The lattice parameters a given here for 10 crystals with the fluorite structure are results of PBE calculations carried out with VASP. The mean atomic mass column follows directly from the formula, not from the calculations.

| crystal | mean atomic mass (u) | a (Å) |
|---|---|---|
| NiN2 | 29 | 4.659 |
| MgB2 | 15 | 5.292 |
| IrF2 | 77 | 5.472 |
| WF2 | 74 | 5.624 |
| MnAl2 | 36 | 5.765 |
| AlPt2 | 139 | 5.820 |
| TiOs2 | 143 | 5.881 |
| CaRe2 | 137 | 6.244 |
| CaSn2 | 92 | 7.301 |
| MgI2 | 93 | 7.524 |

MgI2 has the largest lattice parameter a of the table, 7.524 Å, and NiN2 the smallest, 4.659 Å. A tendency is seen for the mean atomic mass to be higher in crystals whose lattice parameter a is larger. This does not hold for CaSn2 and AlPt2. The lattice parameter a of CaSn2 is larger, 7.301 Å against 5.820 Å, while its mean atomic mass is lower, 92 u against 139 u. MgI2 is also an exception. Although a larger lattice parameter a is recorded for MgI2 than for TiOs2 (7.524 Å vs. 5.881 Å), a lower mean atomic mass is obtained for it (93 u vs. 143 u).